**Crystals of space group I4/mcm: Poisson's ratio, Debye temperature and elastic constant C33**

I ran PET-MAD-S 1.6 calculations in UPET for 15 crystals of space group I4/mcm. The table gives their Poisson's ratio, Debye temperature and elastic constant C33.

| crystal | Poisson's ratio | elastic Debye temperature (K) | C33 (GPa) |
|---|---|---|---|
| Th2Zn | 0.32 | 172.91 | 90 |
| KHBr2 | 0.26 | 178.51 | 17 |
| Th2Al | 0.31 | 174.31 | 86 |
| RuSn2 | 0.30 | 288.10 | 153 |
| Al5Pd | 0.28 | 456.15 | 215 |
| KClF4 | 0.33 | 242.02 | 33 |
| KHCl2 | 0.26 | 258.27 | 22 |
| RuGe2 | 0.29 | 356.73 | 249 |
| Hf2Rh | 0.40 | 183.66 | 207 |
| Al5Pt | 0.28 | 433.25 | 233 |
| Ga2Pd | 0.39 | 230.52 | 149 |
| Th2Sn | 0.32 | 166.83 | 79 |
| Al5Cu | 0.32 | 443.36 | 169 |
| V4MoSi3 | 0.25 | 611.27 | 351 |
| Th2Ag | 0.35 | 162.79 | 123 |

The elastic constant C33 ranges from 17 GPa for KHBr2 to 351 GPa for V4MoSi3. Crystals with a higher elastic constant C33 mostly have a higher Debye temperature as well. It is a tendency, not a strict rule. Th2Ag is one case that doesn't fit. Its elastic constant C33 of 123 GPa is higher than the 22 GPa of KHCl2. Its Debye temperature of 162.79 K is lower than the 258.27 K of KHCl2. Th2Zn and KClF4 form a further exception. Th2Zn has 90 GPa for its elastic constant C33 and KClF4 has 33 GPa, so the elastic constant C33 of Th2Zn is higher. Even so, Th2Zn has a Debye temperature of 172.91 K, which is lower than the 242.02 K of KClF4. The 3 crystals that contain potassium have a mean elastic constant C33 of 24 GPa. The others average 175 GPa.